## Crystals that contain nitrogen: minimum direct gap, density and mean nearest-neighbour distance

Table below has 8 crystals that contain nitrogen. Columns: minimum direct gap, density and mean nearest-neighbour distance. All values calculated with TM in VASP.

| crystal | structure | minimum direct gap (eV) | density (g/cm³) | mean nearest-neighbour distance (Å) |
|---|---|---|---|---|
| ScIn5N6 | P3m1 | 0.3 | 6.3 | 2.148 |
| Si2N2O | Cmc2_1 | 5.1 | 2.8 | 1.670 |
| Sc2AlInN4 | Cmmm | 1.0 | 5.4 | 2.171 |
| YN | rock salt | 0.6 | 5.9 | 2.444 |
| BN | zinc blende | 9.1 | 3.5 | 1.563 |
| AlSiCN | P3m1 | 4.3 | 3.3 | 1.845 |
| Zr2N2O | I4/mmm | 2.0 | 4.2 | 2.045 |
| AlN | P4_2/mnm | 3.9 | 3.1 | 1.863 |

Density runs from 2.8 g/cm³ for Si2N2O up to 6.3 g/cm³ for ScIn5N6. Density and minimum direct gap tend to move in opposite directions here. There are exceptions. One case that does not fit: BN against AlN. The density of BN is higher (3.5 g/cm³ against 3.1 g/cm³). Its minimum direct gap is larger (9.1 eV against 3.9 eV).